Consider 6 crystals that contain arsenic. For each of them, volume per atom, formation energy and density were calculated with PBE, using the unnamed code, and the results are collected in the table.

```
crystal	structure	volume per atom (Å³)	formation energy (eV/atom)	density (g/cm³)
AuAsO2	P4mm	14.4	-0.092	8.74
Mn2Rh2SbAs3	Pm	15.9	-0.302	8.64
AlIn5SbAs3PN	P1	26.3	-0.133	5.23
Ga2SbAs	P3m1	26.8	-0.211	5.20
In4As3P	Cmm2	28.8	-0.237	5.15
AlGa2As2P	Pm	22.7	-0.422	4.24
```

The volume per atom ranges from 14.4 Å³ for AuAsO2 up to 28.8 Å³ for In4As3P. Next, set volume per atom against density. On the whole, the crystals with a larger volume per atom are those with a lower density. Compare Ga2SbAs with AlGa2As2P. With 26.8 Å³ against 22.7 Å³, Ga2SbAs has the larger volume per atom, and still its density is higher: 5.20 g/cm³ against 4.24 g/cm³. Comparing Ga2SbAs with AlGa2As2P, we see that Ga2SbAs has the larger volume per atom and yet the higher density. This follows from its heavier atoms, 84.0 u on average against 57.9 u, because density is mean atomic mass over volume per atom. If only the 3 crystals that contain phosphorus are taken, the mean volume per atom is 25.9 Å³. Without them it is 19.0 Å³.